Computed density of states near the Fermi level, density and volume per atom, crystals of space group Imma

Included here are 7 crystals of space group Imma, each with its density of states near the Fermi level, density and volume per atom. The calculations were carried out in the unnamed plane-wave code at the PBEsol level.

| crystal | DOS within 0.2 eV of the Fermi level (states/eV per atom) | density (g/cm³) | volume per atom (Å³) |
|---|---|---|---|
| TiCoCu | 1.02 | 7.65 | 12.32 |
| KHg2 | 0.53 | 8.11 | 30.04 |
| HfMnCo | 1.12 | 12.16 | 13.31 |
| NbCoCu | 1.29 | 9.35 | 12.75 |
| TiCoIr | 1.33 | 12.19 | 13.58 |
| TiMnCo | 1.25 | 7.47 | 11.99 |
| TiMoN | 0.60 | 7.42 | 11.78 |

Across the set, density ranges from 7.42 g/cm³ for TiMoN to 12.19 g/cm³ for TiCoIr. As a rule, though not without exception, a larger volume per atom is accompanied by a higher density in this set.

One counter-example is KHg2, whose volume per atom of 30.04 Å³ is larger than the 13.31 Å³ of HfMnCo. Even so, its density is lower, at 8.11 g/cm³ compared with 12.16 g/cm³. To obtain the density, divide the mean atomic mass (in u) by the volume per atom (in Å³) and multiply by 1.6605, which gives the result in g/cm³.